Here are 10 point defects in crystals that contain nickel, with their change in volume per atom, density of states near the Fermi level and distance to the site's neighbours as calculated with LDA using Quantum ESPRESSO.

| crystal | crystal structure | defect | change in volume (%) | DOS within 0.4 eV of the Fermi level (states/eV per atom) | mean distance to neighbours (Å) |
|---|---|---|---|---|---|
| Al6NiAg2Pt | Cm | 16.7% Si | −0.7 | 0.26 | 2.812 |
| CoNiSi4 | P4/mmm | 25% As, −1% biaxial strain in the (001) plane | 4.9 | 0.31 | 2.362 |
| CoNiGe2 | Pmc2_1 | 25% Li | 1.4 | 0.36 | 2.550 |
| AlNi | CsCl type | In-doped, cell of 32 atoms | 1.7 | 0.40 | 2.546 |
| Ni3S2 | R32 | 25% Cl, −3% biaxial strain in the (0001) plane | 1.0 | 0.55 | 2.278 |
| LaNi2P2 | I4/mmm | 25% S | 3.8 | 0.62 | 2.397 |
| Fe2CoNiB4 | Pm | 25% Al | 16.1 | 0.65 | 2.336 |
| VNi2 | Immm | 25% Pt | 8.3 | 0.80 | 2.543 |
| Fe3CoNi2 | P3m1 | 25% Pt | 4.6 | 0.96 | 2.624 |
| Ni | fcc | 12.5% In | 10.0 | 1.30 | 2.499 |

As a rule, change in volume per atom and density of states near the Fermi level rise together in this table. The tendency has exceptions, among them CoNiSi4 with 25% As and Ni3S2 with 25% Cl. Although the change in volume per atom of CoNiSi4 with 25% As is larger, at 4.9 % against 1.0 %, its density of states near the Fermi level is lower: 0.31 states/eV per atom against 0.55 states/eV per atom. Fe2CoNiB4 with 25% Al tops the list for change in volume per atom with 16.1 %, while Al6NiAg2Pt with 16.7% Si comes last with −0.7 %.